**Table of density and volume per atom for crystals that contain vanadium**

Calculations with SCAN in VASP gave density and volume per atom for 13 crystals that contain vanadium. The table collects the results. Mean atomic masses come from the chemical formula alone.

| crystal | structure | density (g/cm³) | volume per atom (Å³) | mean atomic mass (u) |
|---|---|---|---|---|
| VWO5 | I4mm | 4.54 | 16.461 | 45 |
| NbVSi | P3m1 | 6.01 | 15.847 | 57 |
| NbVP2 | Imm2 | 5.90 | 14.482 | 51 |
| V2W2Si5Ge3 | Pm | 8.46 | 13.543 | 69 |
| VW2MoSi8 | Cmmm | 7.79 | 13.135 | 62 |
| VAuO3 | R-3 | 8.16 | 12.048 | 59 |
| VCr3 | Fm-3m | 7.46 | 11.510 | 52 |
| Zr3Hf2VN6 | P3m1 | 9.43 | 11.241 | 64 |
| TaNb4VN6 | P-6 | 8.63 | 11.024 | 57 |
| TaVC2 | P4/mmm | 10.54 | 10.075 | 64 |
| TaVN2 | P-6m2 | 11.17 | 9.661 | 65 |
| Ti4VCN4 | R3m | 5.48 | 9.401 | 31 |
| TiVN2 | Pmm2 | 5.78 | 9.105 | 32 |

The density ranges from 4.54 g/cm³ for VWO5 to 11.17 g/cm³ for TaVN2. In most pairs of crystals, the one with the higher density also has the higher mean atomic mass. The tendency fails for TaNb4VN6 and VW2MoSi8. The density is 8.63 g/cm³ for TaNb4VN6 and 7.79 g/cm³ for VW2MoSi8. The mean atomic mass is 57 u for TaNb4VN6 and 62 u for VW2MoSi8, so that of TaNb4VN6 is lower. VW2MoSi8 has the heavier atoms of the two. It is still the less dense one. Its atoms take up more room, at 13.135 Å³ per atom against 11.024 Å³ for TaNb4VN6. Density is the mean atomic mass divided by the volume per atom, so this explains the difference. The tendency also fails for TaVC2 and V2W2Si5Ge3. TaVC2 has the higher density, with 10.54 g/cm³ compared with 8.46 g/cm³. Its mean atomic mass of 64 u is nonetheless lower than the value of 69 u for V2W2Si5Ge3. Each atom of V2W2Si5Ge3 occupies 13.543 Å³. Each atom of TaVC2 occupies 10.075 Å³. This is why V2W2Si5Ge3 is less dense, even with heavier atoms. Density is the mean atomic mass divided by the volume per atom.